We calculated the work function and density of states near the Fermi level of 18 films with (001) faces with LDA, using GPAW. The values are collected below.

```
crystal        crystal structure                     film  work function (eV)  DOS within 0.2 eV of the Fermi level (states/eV per atom)
Y(001)                         –   10 Å, Y at the surface               2.985                                                      1.881
NiCu(001)                      –   8 Å, Cu at the surface               5.021                                                      1.240
PtMo(001)                      –  10 Å, Pt at the surface               5.385                                                      0.938
TiSi(001)                      –  10 Å, Si at the surface               4.312                                                      0.832
MnSe(001)              rock salt                    5.1 Å               4.627                                                      0.780
Ti4Si3C(001)                   –   10 Å, C at the surface               3.435                                                      0.739
PtMo2Ge(001)                   –  10 Å, Ge at the surface               4.879                                                      0.698
Ni3Sn4(001)                 C2/m                    5.0 Å               4.627                                                      0.685
VO2(001)                P4_2/mnm                    4.1 Å               4.851                                                      0.631
HfSi(001)                   Pnma                   12.9 Å               4.276                                                      0.605
RhSn(001)                  P2_13                    7.6 Å               4.692                                                      0.594
Ta2VC3(001)                 Immm                    9.1 Å               4.224                                                      0.570
PtSn4(001)                  Ccce                   12.7 Å               4.500                                                      0.464
Co2NiSi6(001)               Immm                    5.6 Å               5.042                                                      0.458
SeS(001)                  P4/mmm                   11.0 Å               5.389                                                      0.432
LiZn(001)                  Fd-3m                    5.9 Å               3.428                                                      0.400
AuSn2(001)                I4/mmm                   19.4 Å               4.556                                                      0.377
ScSb(001)              rock salt                   11.5 Å               4.501                                                      0.199
```

The density of states near the Fermi level and the work function show no clear relation in this table. Across the table the work function ranges from 2.985 eV for Y(001) to 5.389 eV for SeS(001).